**A table of crystals of space group Immm with their band gap and mean nearest-neighbour distance**

The table below lists the band gap and mean nearest-neighbour distance of 7 crystals of space group Immm, as calculated with PBEsol in CP2K.

| crystal | band gap (eV) | mean nearest-neighbour distance (Å) |
|---|---|---|
| Y2TaP3O | 0.000 | 2.39 |
| Y2TaN3O | 0.184 | 2.05 |
| Sc3S2N | 0.000 | 2.37 |
| Y2TaAs3O | 0.000 | 2.46 |
| Hf2SiSnO8 | 1.852 | 1.92 |
| TiAl2 | 0.000 | 2.77 |
| Ta2NbC3 | 0.000 | 2.21 |

Among these crystals, TiAl2 has the largest mean nearest-neighbour distance and Hf2SiSnO8 the smallest. A larger mean nearest-neighbour distance is generally accompanied by a smaller band gap in this table. The mean nearest-neighbour distance increases steadily along Y2TaN3O 2.05 Å, Y2TaP3O 2.39 Å, Y2TaAs3O 2.46 Å, where one element is replaced by the next one down its group.